## Change in volume per atom, distance to the site's neighbours and substitution energy for a set of point defects in crystals that contain cadmium

This table holds the change in volume per atom, distance to the site's neighbours and substitution energy that I calculated for 14 point defects in crystals that contain cadmium. The calculations were done with PET-MAD-S 1.6 in UPET.

```
crystal      crystal structure                      defect  change in volume (%)  mean distance to neighbours (Å)  substitution energy (eV)
CdSnO3                     R-3  Al-doped, cell of 40 atoms                 -2.93                            2.048                    -3.176
CdO                  rock salt  Mg-doped, cell of 32 atoms                 -1.55                            2.213                    -2.943
Zn2CdO3                   P3m1  Ga-doped, cell of 36 atoms                 -2.41                            1.850                    -2.731
Cd2Hg2SeS3                 R3m  Al-doped, cell of 32 atoms                 -1.63                            2.353                    -1.992
MgZn4CdO6                 P3m1  Ga-doped, cell of 36 atoms                 -0.38                            1.880                    -0.686
HgCdSe2                   P3m1  Al-doped, cell of 36 atoms                 -1.08                            2.448                    -0.670
CdSnP2                     R3m  In-doped, cell of 28 atoms                  0.41                            2.548                    -0.468
CdS                   wurtzite  Ga-doped, cell of 36 atoms                 -1.29                            2.333                     0.170
CdPbS2                    R-3m  In-doped, cell of 28 atoms                 -1.40                            2.730                     0.173
Zn2CdSb2P4               P-42m  Cu-doped, cell of 36 atoms                 -1.79                            2.554                     0.755
Li2CdSiGe2                 R3m  Zn-doped, cell of 24 atoms                  1.29                            2.943                     1.245
Mg2Cd4TeSe5               P3m1  Zn-doped, cell of 48 atoms                 -0.60                            2.567                     1.382
Cd3HgSe2S2                Pmm2  As-doped, cell of 32 atoms                  0.06                            2.549                     1.466
Zn5CdS6                   P3m1   P-doped, cell of 36 atoms                  0.16                            2.338                     2.127
```

Crystals with a higher substitution energy mostly have a larger distance to the site's neighbours as well. P-doped Zn5CdS6 and In-doped CdPbS2 are an exception. P-doped Zn5CdS6 has the higher substitution energy (2.127 eV against 0.173 eV). Yet its distance to the site's neighbours is smaller, at 2.338 Å against 2.730 Å. The largest value of distance to the site's neighbours in this set, 2.943 Å, is that of Zn-doped Li2CdSiGe2. The smallest, 1.850 Å, is that of Ga-doped Zn2CdO3.

All defects are taken as neutral. Their energies refer to atoms exchanged with the pure elements.